Calculated longitudinal speed of sound and volume per atom of crystals of four elements

Listed below are 13 crystals of four elements together with their longitudinal speed of sound and volume per atom. Each value comes from a calculation with PBE in the unnamed code. Whether all of these crystals can be made is not something these calculations can tell. Some of them are known only on paper.

\begin{tabular}{lrr}
\hline
crystal & longitudinal speed of sound (km/s) & volume per atom (Å³) \\
\hline
Li2MnCoP2 (P-4m2) & 6.06 & 13.46 \\
Li4Zn4AsP3 (P-43m) & 5.68 & 16.27 \\
TaNbP2O10 (P4mm) & 6.11 & 12.45 \\
K2TaVO6 (P4/mmm) & 7.82 & 12.21 \\
AlGaIn4N6 (Cm) & 6.06 & 14.27 \\
MgAg2SiS4 (Pmn2\_1) & 4.58 & 22.10 \\
Sc2InCuO4 (P-6m2) & 6.21 & 13.87 \\
Li4Ag4SO3 (Imm2) & 3.78 & 15.76 \\
BaNaCuO2 (C2/c) & 3.60 & 18.10 \\
Sn4Te2SeS5 (Cm) & 3.33 & 27.56 \\
SiGeSn2O8 (Immm) & 7.39 & 10.66 \\
CaLa2CdAg4 (P4/mmm) & 3.13 & 25.33 \\
SiGe3Sn3C (R3m) & 4.35 & 23.92 \\
\hline
\end{tabular}

In most cases, a higher longitudinal speed of sound goes together with a smaller volume per atom. Comparing MgAg2SiS4 with Li4Ag4SO3 shows an exception. The longitudinal speed of sound of MgAg2SiS4 is higher (4.58 km/s against 3.78 km/s), while its volume per atom is larger (22.10 Å³ against 15.76 Å³).